This table lists the band gap and electron affinity of 12 films with (11-20) faces. All values were calculated with PBE+D3(BJ) in GPAW. We did not relax the structures with the same method. That step was done with PBEsol.

| crystal | crystal structure | film | band gap (eV) | electron affinity (eV) |
|---|---|---|---|---|
| AlGa2BAs4(11-20) | P3m1 | 5.8 Å | 0.211 | 4.838 |
| GaIn2AsN2(11-20) | P3m1 | 5.4 Å | 0.213 | 4.451 |
| LiInTe2(11-20) | P3m1 | 9.0 Å | 1.135 | 4.387 |
| GaInAsN(11-20) | P3m1 | 7.5 Å | 0.634 | 4.363 |
| GaAlN2(11-20) | R-3m | 8.8 Å | 0.462 | 4.189 |
| BiP(11-20) | R3m | 12.2 Å | 0.167 | 4.116 |
| MgZn2CdS4(11-20) | P3m1 | 9.8 Å | 2.354 | 3.676 |
| AlGa2P2N(11-20) | P3m1 | 3.6 Å | 2.249 | 3.539 |
| GeSn(11-20) | wurtzite | 6.5 Å, H-capped | 1.747 | 3.213 |
| NaBiS2(11-20) | R-3m | 4.0 Å | 2.302 | 2.555 |
| Ca2BrCl3(11-20) | P-6m2 | 9.4 Å | 4.054 | 1.884 |
| SnC(11-20) | wurtzite | 5.3 Å, H-capped | 3.131 | 1.809 |

The electron affinity and the band gap mostly move in opposite directions here. Where the electron affinity is larger, the band gap is usually smaller. Compare LiInTe2(11-20) with BiP(11-20). The electron affinity is 4.387 eV for LiInTe2(11-20) and 4.116 eV for BiP(11-20). By the tendency, you would expect the opposite of what we find: the band gap of LiInTe2(11-20) is larger, 1.135 eV against 0.167 eV. Compare MgZn2CdS4(11-20) with GeSn(11-20) as well. For MgZn2CdS4(11-20), the electron affinity is larger: 3.676 eV against 3.213 eV. The band gap of MgZn2CdS4(11-20) is larger all the same, with 2.354 eV against 1.747 eV.